Calculations with PW91 in ABINIT gave the Fermi velocity and density of states near the Fermi level shown here. The set covers 9 crystals of three elements. Structures come from an earlier relaxation with PBEsol. Mean atomic mass comes from the formula, not from the calculations.

| crystal | structure | mean atomic mass (u) | mean Fermi velocity (×10⁵ m/s) | DOS within 0.2 eV of the Fermi level (states/eV per atom) |
|---|---|---|---|---|
| Ti2TaW | F-43m | 115 | 3.781 | 1.579 |
| TaNb2W | F-43m | 138 | 6.107 | 1.049 |
| Ni2PdSn | Heusler | 86 | 5.797 | 0.578 |
| TiCuO2 | R-3m | 36 | 2.996 | 0.567 |
| Ni2CuSn | Heusler | 75 | 6.451 | 0.521 |
| Ni2AuSn | Heusler | 108 | 6.802 | 0.514 |
| NbMoN2 | P-6m2 | 54 | 3.963 | 0.452 |
| TaWMo2 | F-43m | 139 | 7.444 | 0.433 |
| MgZn2Ag | Heusler | 66 | 12.733 | 0.243 |

The Fermi velocity is highest for MgZn2Ag and lowest for TiCuO2. The two values are 12.733 ×10⁵ m/s and 2.996 ×10⁵ m/s. A higher density of states near the Fermi level usually goes with a lower Fermi velocity in this table. Not all pairs follow the trend. TaNb2W has a higher density of states near the Fermi level than TiCuO2 (1.049 states/eV per atom vs. 0.567 states/eV per atom). Its Fermi velocity is higher, though: 6.107 ×10⁵ m/s vs. 2.996 ×10⁵ m/s. One more exception concerns Ni2CuSn and NbMoN2. The density of states near the Fermi level is 0.521 states/eV per atom for Ni2CuSn and 0.452 states/eV per atom for NbMoN2, so it is higher for Ni2CuSn. The Fermi velocity is 6.451 ×10⁵ m/s for Ni2CuSn and 3.963 ×10⁵ m/s for NbMoN2. So Ni2CuSn has the higher Fermi velocity here as well.